**Crystals of space group I-42m: effective electron mass, effective hole mass and minimum direct gap**

For 9 crystals of space group I-42m, the effective electron mass, effective hole mass and minimum direct gap were calculated with mBJ in VASP and are given in the table. All structures had been relaxed with PBEsol before the values were calculated. No statement on whether these crystals can be made is implied by the calculations. Some of them have not been made and exist only on paper.

```
crystal	electron mass (mₑ)	hole mass (mₑ)	minimum direct gap (eV)
SrZrAl2O6	1.408	1.15	3.9
ScAl2GaO6	1.045	1.80	3.8
ScAl2InO6	0.783	1.32	3.5
HfTiSn2O8	0.629	3.36	3.9
Cs2GaInSe4	0.474	0.79	2.9
Rb2GaInSe4	0.464	0.84	3.0
GaInTl2Se4	0.462	0.50	1.1
K2GaInSe4	0.451	0.96	3.1
Cs2HgSnTe4	0.360	0.66	1.5
```

In the series K2GaInSe4 3.1 eV, Rb2GaInSe4 3.0 eV, Cs2GaInSe4 2.9 eV, one element moves down its group at each step, and the minimum direct gap falls each time. Crystals with a larger effective hole mass tend to have a larger minimum direct gap as well. This does not hold for ScAl2GaO6 and SrZrAl2O6. The effective hole mass of ScAl2GaO6 is larger, 1.80 mₑ against 1.15 mₑ, while its minimum direct gap is smaller, 3.8 eV against 3.9 eV. Averaged over the 4 crystals that contain oxygen, the minimum direct gap is 3.8 eV. Over the other crystals it is 2.3 eV.